## Defect formation energy and density of states near the Fermi level in point defects in crystals that contain aluminium

The table lists the defect formation energy and density of states near the Fermi level of 11 point defects in crystals that contain aluminium, all calculated with PBE in the unnamed plane-wave code.

| crystal | crystal structure | defect | defect formation energy (eV) | DOS within 0.4 eV of the Fermi level (states/eV per atom) |
|---|---|---|---|---|
| AlFe3 | Fm-3m | Fe vacancy (next to 8 Fe), cell of 31 atoms | 1.6 | 0.883 |
| Y3Ti3Al2C2 | P4mm | Ti interstitial, cell of 31 atoms | 1.0 | 0.786 |
| BaCaAl4 | Pmmm | Al interstitial, cell of 25 atoms | 0.1 | 0.530 |
| AlIn6 | C2/m | Al vacancy, cell of 34 atoms | -0.2 | 0.466 |
| Ca3Al2Ge2 | Immm | Ge interstitial, cell of 36 atoms | 1.0 | 0.336 |
| Al5Mo | R-3c | Mo vacancy, cell of 35 atoms | 2.9 | 0.309 |
| Al5GaAs6 | C2/m | Ga-on-Al antisite (site 2 of 3), cell of 36 atoms | 0.6 | 0.295 |
| AlIn5Sb4N2 | Pm | N vacancy (site 1 of 2), cell of 23 atoms | -0.3 | 0.284 |
| Al2Ga2AsN3 | Cm | Al vacancy (next to 4 N), cell of 31 atoms | 4.3 | 0.198 |
| AlBSb2 | R3m | Cu interstitial, cell of 29 atoms | 1.3 | 0.165 |
| AlPt | P2_13 | H interstitial, cell of 33 atoms | 0.8 | 0.118 |

The Al vacancy in Al2Ga2AsN3 has the highest defect formation energy in the table, 4.3 eV, and the N vacancy in AlIn5Sb4N2 has the lowest defect formation energy, -0.3 eV. We see no clear link between the density of states near the Fermi level and the defect formation energy here. We treat the defects as neutral and take the pure elements as the source and sink of exchanged atoms.